Table of electron affinity, minimum direct gap, ionisation energy and mean nearest-neighbour distance for single layers that contain bromine

Below are 14 single layers that contain bromine with their electron affinity, minimum direct gap, ionisation energy and mean nearest-neighbour distance, each calculated with PBEsol using GPAW 26.7.0.

```
crystal	electron affinity (eV)	minimum direct gap (eV)	ionisation energy (eV)	mean nearest-neighbour distance (Å)
YBrO	2.535	4.671	7.21	2.517
Mg2PbBr6	3.465	3.662	6.74	2.709
CaZnBr4	3.918	3.414	7.32	2.667
CdPbBr4	3.735	3.409	6.68	2.818
ZnCdBr4	3.636	3.400	7.03	2.640
Mg2GeBr6	3.326	3.345	6.37	2.683
SnBr2	4.300	2.588	6.36	2.978
NaSbBr4	4.716	2.180	6.69	2.813
AgBr	4.585	1.751	6.34	2.712
MgGeBr5Cl	5.389	1.743	7.13	2.453
CdGeBr6	5.357	1.558	6.92	2.527
ZnGeBr6	5.361	1.526	6.89	2.504
NbSeSBr2	3.794	1.453	5.23	2.442
CuTe2Br	4.170	1.161	5.11	2.472
```

As a rule, a larger minimum direct gap goes with a smaller electron affinity in this table. NaSbBr4 runs against this: its minimum direct gap is larger than that of NbSeSBr2 (2.180 eV against 1.453 eV), but its electron affinity is larger (4.716 eV against 3.794 eV).

Likewise, MgGeBr5Cl has a larger minimum direct gap than CuTe2Br (1.743 eV against 1.161 eV), while its electron affinity is larger: 5.389 eV against 4.170 eV. The largest minimum direct gap belongs to YBrO, the smallest to CuTe2Br.